Calculated mean nearest-neighbour distance and density of states near the Fermi level of films with (100) faces that contain nitrogen

Each of the 11 films with (100) faces that contain nitrogen below is given with its mean nearest-neighbour distance and density of states near the Fermi level. These were calculated with PBE in Quantum ESPRESSO 7.5.

\begin{tabular}{lrrrr}
\hline
crystal & crystal structure & film & mean nearest-neighbour distance (Å) & DOS within 0.2 eV of the Fermi level (states/eV per atom) \\
\hline
Zr2HfN3(100) & P2\_1/m & 11.2 Å & 2.186 & 0.38 \\
Nb4CN2(100) & I4/mmm & 4.4 Å & 2.154 & 0.64 \\
Ti3NbN4(100) & I4/mmm & 8.6 Å & 2.082 & 0.53 \\
HfTiN(100) & Pmn2\_1 & 7.9 Å & 2.064 & 0.84 \\
Zr3Ti2N5(100) & C2/m & 3.5 Å & 2.050 & 0.65 \\
Ti5C2N3(100) & C2/m & 13.1 Å & 2.047 & 0.46 \\
TaVN2(100) & Imm2 & 4.3 Å & 2.027 & 1.12 \\
Ti3CN2(100) & P2\_1/m & 5.2 Å & 1.933 & 0.57 \\
CaN2(100) & I4/mmm & 9.0 Å & 1.625 & 0.60 \\
Sr2Ca3N10(100) & – & 9 Å, Sr at the surface & 1.620 & 0.63 \\
Ca3Mg2N10(100) & – & 9 Å, Mg at the surface & 1.609 & 0.59 \\
\hline
\end{tabular}

Knowing the density of states near the Fermi level of a crystal here says little about its mean nearest-neighbour distance. Of these crystals, TaVN2(100) has the highest density of states near the Fermi level, at 1.12 states/eV per atom. Zr2HfN3(100) has the lowest density of states near the Fermi level, at 0.38 states/eV per atom.